### Calculated values of band gap, ionisation energy and electron affinity for films with (110) faces that contain oxygen

For 8 films with (110) faces that contain oxygen, I calculated the band gap, ionisation energy and electron affinity with HSE06@PBE as implemented in GPAW. The results are collected in the following table. The crystal structures had been relaxed with LDA before these calculations.

| crystal | crystal structure | film | band gap (eV) | ionisation energy (eV) | electron affinity (eV) |
|---|---|---|---|---|---|
| CsKO(110) | half-Heusler | 9.3 Å | 2.32 | 3.356 | 1.0 |
| SrO(110) | rock salt | 7.2 Å | 3.18 | 4.340 | 1.2 |
| CaO(110) | rock salt | 13.3 Å | 3.65 | 4.850 | 1.2 |
| MgZnO2(110) | P4/mmm | 6.3 Å | 3.02 | 5.736 | 2.7 |
| MgO(110) | rock salt | 8.8 Å | 3.75 | 5.955 | 2.2 |
| ZrHfO4(110) | I4_1/a | 5.3 Å | 4.70 | 6.209 | 1.5 |
| ZrO2(110) | I4_1/amd | 7.0 Å | 5.29 | 7.059 | 1.8 |
| SiO2(110) | C222_1 | 12.9 Å | 4.16 | 8.118 | 4.0 |

Crystals with a higher ionisation energy tend to have a larger band gap as well, although the trend is not without exceptions. For MgZnO2(110) and SrO(110), the trend is reversed: MgZnO2(110) has the higher ionisation energy of the two (5.736 eV and 4.340 eV), but the band gap of MgZnO2(110) (3.02 eV) is smaller than that of SrO(110) (3.18 eV). I obtain the highest ionisation energy for SiO2(110), with 8.118 eV, and the lowest for CsKO(110), with 3.356 eV.